Below you'll find the lattice parameter c and mean nearest-neighbour distance of 6 crystals of space group Pmn2_1 that contain nitrogen. Everything was calculated in UPET 0.3.1 at the PET-MAD-S 1.6 level. The mean atomic mass is fixed by the formula alone and isn't an output of the calculations.

| crystal | c (Å) | mean atomic mass (u) | mean nearest-neighbour distance (Å) |
|---|---|---|---|
| GaBAsN | 5.4396 | 42.4 | 1.790 |
| Li2AlAuN2 | 5.0499 | 44.3 | 2.020 |
| Al2AsN | 4.8497 | 35.7 | 2.034 |
| HfTiN | 4.9637 | 80.1 | 2.142 |
| Nb2VN3 | 5.0033 | 46.5 | 2.151 |
| Hf3MoN4 | 5.1940 | 85.9 | 2.243 |

The range of lattice parameter c runs from 4.8497 Å for Al2AsN up to 5.4396 Å for GaBAsN. Sorting by lattice parameter c doesn't put mean nearest-neighbour distance in any recognisable order here.